## The change in volume per atom, maximum gap near the Fermi level and distance to the site's neighbours of point defects in crystals that contain sulfur

The table lists the change in volume per atom, maximum gap near the Fermi level and distance to the site's neighbours of 10 point defects in crystals that contain sulfur, calculated with rev-vdW-DF2 in CP2K.

```
crystal   crystal structure                                             defect  change in volume (%)  max. gap near the Fermi level (eV)  mean distance to neighbours (Å)
KLuS2                  C2/m  25% Hf, −1.5% biaxial strain in the (10-10) plane                 -2.13                                 1.8                           2.5981
BiSI                   Pnma                         Pb-doped, cell of 24 atoms                 -0.20                                 1.5                           2.8895
HfS3                 P2_1/m                         Nb-doped, cell of 48 atoms                 -0.59                                 0.9                           2.5730
WS2                     R3m                                            14.3% V                 -1.59                                 0.9                           2.3656
ZrHfSnS6               P3m1                         Se-doped, cell of 36 atoms                  0.77                                 0.8                           2.7018
SnS2                  Fd-3m                         Se-doped, cell of 24 atoms                 -1.67                                 0.7                           2.5709
WMoS4                 P-6m2   25% Sc, −0.5% biaxial strain in the (0001) plane                 -0.71                                 0.7                           2.4623
Pb3SeS2              I4/mmm                          I-doped, cell of 30 atoms                  2.83                                 0.6                           3.3345
MoS2               P6_3/mmc                                           12.5% Hf                  1.65                                 0.4                           2.4879
HfSeS                 P-3m1                         Sb-doped, cell of 24 atoms                  2.05                                 0.2                           2.7625
```

No crystal in the table has a maximum gap near the Fermi level above that of KLuS2 with 25% Hf, which is 1.8 eV, and none has one below that of Sb-doped HfSeS, which is 0.2 eV. The change in volume per atom mostly runs against the maximum gap near the Fermi level: crystals with a larger maximum gap near the Fermi level generally show a smaller change in volume per atom. An exception can be seen in Pb-doped BiSI and Se-doped SnS2. With a maximum gap near the Fermi level of 1.5 eV against 0.7 eV, Pb-doped BiSI has the larger maximum gap near the Fermi level, and still its change in volume per atom is larger: -0.20 % against -1.67 % for Se-doped SnS2.